Computed maximum atomic spin moment and gap between filled and empty levels for point defects in crystals that contain oxygen

Below are 16 point defects in crystals that contain oxygen with their maximum atomic spin moment and gap between filled and empty levels. All values were calculated with RS-DDH using the unnamed code. All geometries were relaxed with r2SCAN first, and the values here were calculated on those.

```
crystal   crystal structure                      defect  max. spin moment of an atom (μB)  gap between filled and empty levels (eV)
Y3TaO7                 Cmcm  Mo-doped, cell of 44 atoms                              0.61                                      2.74
Sr2Ti3O8               C2/m  Sc-doped, cell of 26 atoms                              0.23                                      0.54
Ga4GeO8                C2/m  Cd-doped, cell of 26 atoms                              0.29                                      1.47
CaTiO3                 Pnma   V-doped, cell of 40 atoms                              0.82                                      2.55
MgTi2O5                Cmcm  Ag-doped, cell of 48 atoms                              0.53                                      2.61
MoO3                 P2_1/c  Ir-doped, cell of 32 atoms                              1.06                                      1.42
Ca2Ga2O5               Ima2  Zn-doped, cell of 36 atoms                              0.19                                      1.23
ZnMoO4                 P2/c  Cu-doped, cell of 24 atoms                              0.78                                      2.97
AlCuO2             P6_3/mmc  Pt-doped, cell of 32 atoms                              0.28                                      0.53
TaInO4                 P2/c  Ge-doped, cell of 24 atoms                              0.40                                      1.19
LaAlO3                 R-3c  Mo-doped, cell of 40 atoms                              1.78                                      3.63
SiO2               P4_12_12                    12.5% Au                              0.34                                      3.13
ScVO4                I4_1/a  Mn-doped, cell of 24 atoms                              1.68                                      3.30
CaGa2O4              spinel  Na-doped, cell of 28 atoms                              0.25                                      0.00
BiFeO3                  R3c  Ga-doped, cell of 40 atoms                              3.97                                      2.63
Ni2SiO4              spinel  As-doped, cell of 56 atoms                              1.72                                      1.49
```

- At 3.63 eV, the gap between filled and empty levels of Mo-doped LaAlO3 is the largest gap between filled and empty levels here. The smallest gap between filled and empty levels is that of Na-doped CaGa2O4, at 0.00 eV.
- Crystals with a larger maximum atomic spin moment tend to have a larger gap between filled and empty levels as well.
- Ir-doped MoO3 doesn't follow this tendency: its maximum atomic spin moment is larger than that of SiO2 with 12.5% Au (1.06 μB against 0.34 μB), yet its gap between filled and empty levels is smaller (1.42 eV against 3.13 eV).
- For the 3 crystals that contain gallium, the mean gap between filled and empty levels comes to 0.90 eV. The remaining crystals average 2.21 eV.